With PBE in GPAW, the volume per atom and lattice parameter b were calculated for 12 crystals of space group Cmm2 that contain silicon. The results are listed in the table.

```
crystal     volume per atom (Å³)  b (Å)
Si7Ge                     22.077   9.50
Si5Sn2Pb                  26.212   8.44
Si5GeSn2                  24.310   8.18
Si3Ge2PbC2                17.390   8.06
Ta2WMoSi8                 14.230   8.03
Si5Ge3                    21.670   7.89
Si3Ge2SnC2                16.704   7.83
HfSi3Ge2C2                16.468   7.55
TaSi3Ge2C2                15.930   7.46
Si3Ge2C3                  13.629   6.81
ZrHfSi2O8                 10.431   6.45
Si2GeSnO8                  9.561   6.35
```

- The lattice parameter b ranges from 6.35 Å for Si2GeSnO8 to 9.50 Å for Si7Ge.
- The volume per atom and the lattice parameter b tend to rise together. A larger volume per atom is mostly found with a larger lattice parameter b.
- Against this tendency, the lattice parameter b of Si3Ge2SnC2 (7.83 Å) is smaller than that of Ta2WMoSi8 (8.03 Å), although Si3Ge2SnC2 has a larger volume per atom (16.704 Å³ against 14.230 Å³).